# Values of distance to the site's neighbours and change in volume per atom across point defects in crystals that contain indium

Below are calculated distance to the site's neighbours and change in volume per atom for 13 point defects in crystals that contain indium. The method throughout is PBEsol, and the code is VASP.

```
crystal	crystal structure	defect	mean distance to neighbours (Å)	change in volume (%)
InAlN2	R3m	12.5% C	2.059	1.5
AlGa2In2Sb5	Imm2	Pb-doped, cell of 30 atoms	2.943	2.5
NbInC2	P6_3mc	N-doped, cell of 32 atoms	2.149	-0.6
YScInN3	Imm2	O-doped, cell of 30 atoms	2.388	-0.1
Ga2InCuO4	P-6m2	Hg-doped, cell of 32 atoms	2.234	4.0
AlIn5N6	P-4m2	8.33% C	2.095	1.1
In7Pt3	Im-3m	Cd-doped, cell of 40 atoms	2.809	-0.1
Al2InN3	P3m1	Se-doped, cell of 36 atoms	2.467	3.6
In2Au3Pd6Bi	I4/mmm	Cd-doped, cell of 24 atoms	2.939	0.7
GaIn3N4	P3m1	Si-doped, cell of 32 atoms	2.433	3.7
Ga3InSb4	P-43m	Sn-doped, cell of 32 atoms	2.854	2.1
Al2GaInSb4	Cm	25% Te	2.820	3.0
InCuSe2	I-42d	P-doped, cell of 32 atoms	2.357	-1.1
```

Plotting the distance to the site's neighbours against the change in volume per atom for this set gives no clear pattern. No crystal in the table has a change in volume per atom above that of Hg-doped Ga2InCuO4 (4.0 %) or below that of P-doped InCuSe2 (−1.1 %).